## Calculated band gaps of crystals that contain lutetium

The table lists 11 crystals that contain lutetium with their band gaps, calculated with SCAN in GPAW. Relaxation of the structures had been done with r2SCAN in advance. The column of mean atomic mass was obtained from the formula alone.

| crystal | structure | mean atomic mass (u) | band gap (eV) |
|---|---|---|---|
| LuNbO4 | I4_1/amd | 55.3 | 4.5 |
| LuAlO3 | Imma | 50.0 | 5.1 |
| LuIn3 | Cu3Au type | 129.9 | 0.0 |
| LuYO3 | P6_3/mmc | 62.4 | 3.5 |
| LuB6 | Pm-3m | 34.3 | 0.0 |
| Lu2TaNbO8 | I-4m2 | 62.6 | 4.7 |
| LaLuB12 | Fm-3m | 31.7 | 0.0 |
| LaLuAl2O6 | P-3m1 | 46.4 | 3.9 |
| LuPdBi | half-Heusler | 163.5 | 0.0 |
| La2LuTaO7 | Cmmm | 67.8 | 3.4 |
| Lu2H2C | I-4m2 | 72.8 | 0.7 |

No tendency linking the mean atomic mass to the band gap can be made out from these values. A mean band gap of 4.2 eV is found for the 6 crystals that contain oxygen, against 0.1 eV for the rest.